Density of states near the Fermi level and outward shift of the neighbours across point defects in crystals that contain scandium

Listed here are 11 point defects in crystals that contain scandium, each with its density of states near the Fermi level and outward shift of the neighbours as calculated in VASP at the PBEsol level.

| crystal | crystal structure | defect | DOS within 0.4 eV of the Fermi level (states/eV per atom) | mean outward shift of neighbours (Å) |
|---|---|---|---|---|
| ScN | rock salt | N vacancy, cell of 53 atoms | 0.12 | 0.084 |
| ScTaB4 | Pmmm | B vacancy (site 2 of 2), cell of 23 atoms | 0.21 | 0.046 |
| ScTaC2 | R-3m | Sc vacancy, cell of 27 atoms | 0.30 | 0.053 |
| Sc2CO | R-3m | Sc vacancy, cell of 27 atoms | 0.34 | 0.141 |
| ScAl2 | cubic Laves | Al-on-Sc antisite, cell of 24 atoms | 0.52 | 0.008 |
| Sc2Ta2Al3 | P6/mmm | Al-on-Sc antisite, cell of 28 atoms | 0.55 | -0.003 |
| Sr2Sc2As2C | P-6m2 | Sc vacancy (6-fold site), cell of 27 atoms | 0.55 | -0.015 |
| CaScPt4 | F-43m | Pt-on-Sc antisite, cell of 24 atoms | 0.66 | -0.022 |
| Sc2ZnAl | Heusler | Sc vacancy, cell of 31 atoms | 0.69 | -0.191 |
| NaScCdHg | P4mm | Sc-on-Cd antisite, cell of 32 atoms | 0.75 | 0.024 |
| ScHfSi | P6_3/mmc | Sc vacancy, cell of 35 atoms | 0.84 | -0.168 |

On the whole, the density of states near the Fermi level runs against the outward shift of the neighbours: where the outward shift of the neighbours is larger, the density of states near the Fermi level tends to be lower. The tendency does not hold for the Sc-on-Cd antisite in NaScCdHg and the Sc vacancy in Sr2Sc2As2C. Although the outward shift of the neighbours of the Sc-on-Cd antisite in NaScCdHg is larger (0.024 Å against -0.015 Å), its density of states near the Fermi level is higher than that of the Sc vacancy in Sr2Sc2As2C (0.75 states/eV per atom against 0.55 states/eV per atom). The Sc vacancy in Sc2CO and the B vacancy in ScTaB4 also go against the tendency. The outward shift of the neighbours of the Sc vacancy in Sc2CO is larger at 0.141 Å, compared with 0.046 Å for the B vacancy in ScTaB4, but its density of states near the Fermi level is higher, 0.34 states/eV per atom against 0.21 states/eV per atom.